Listed below are minimum direct gap and effective electron mass for 11 crystals that contain phosphorus. None of the values is measured, since all come from LDA calculations in SIESTA 5.4.2. The atomic positions and cell shapes had been optimised with PBE+D3(BJ) in advance.

| crystal | structure | minimum direct gap (eV) | electron mass (mₑ) |
|---|---|---|---|
| SnPbP2 | R3m | 0.61 | 0.37 |
| AlB5P6 | P-6m2 | 0.66 | 0.40 |
| LiInPI | R3m | 0.88 | 0.40 |
| LiInPBr | R3m | 1.20 | 0.41 |
| LiInPCl | R3m | 1.45 | 0.44 |
| Pd3P2S8 | P-3m1 | 1.49 | 0.98 |
| Al2BiPO8 | P222 | 1.61 | 0.92 |
| LiYPCl | R3m | 2.19 | 0.76 |
| LiInP2O6 | C2 | 2.40 | 0.68 |
| Al2AsPO8 | P222 | 3.40 | 0.69 |
| BPO4 | I222 | 6.12 | 0.65 |

Pd3P2S8 shows the largest effective electron mass in the table, with 0.98 mₑ. SnPbP2 lies at the other end, with 0.37 mₑ. Where the minimum direct gap is larger, the effective electron mass is usually larger as well. A counterexample is found in BPO4 and Pd3P2S8. With 6.12 eV against 1.49 eV, BPO4 has the larger minimum direct gap. With 0.65 mₑ against 0.98 mₑ, its effective electron mass is still smaller than that of Pd3P2S8. Moving one element down its group gives the series LiInPCl 0.44 mₑ, LiInPBr 0.41 mₑ, LiInPI 0.40 mₑ. The effective electron mass goes down with each step.